Using CP2K at the rev-vdW-DF2 level, we obtained the shear modulus and transverse speed of sound of 9 crystals of the CsCl type, as listed below.

| crystal | shear modulus (GPa) | transverse speed of sound (km/s) |
|---|---|---|
| LuZn | 38 | 1.99 |
| LaZn | 26 | 2.02 |
| TaW | 83 | 2.14 |
| ZrZn | 47 | 2.57 |
| HfRu | 102 | 2.72 |
| GaRu | 91 | 2.98 |
| OsSi | 129 | 3.03 |
| TiOs | 139 | 3.21 |
| AlRu | 106 | 3.69 |

At 139 GPa, the shear modulus of TiOs is the highest in the table. That of LaZn, 26 GPa, is the lowest. Across the table, shear modulus and transverse speed of sound broadly rise together. Exceptions do occur. LuZn has a higher shear modulus than LaZn (38 GPa against 26 GPa), yet its transverse speed of sound is lower (1.99 km/s against 2.02 km/s). Of the crystals in the table, 3 contain zinc. Their mean shear modulus is 37 GPa, whereas that of the others is 108 GPa.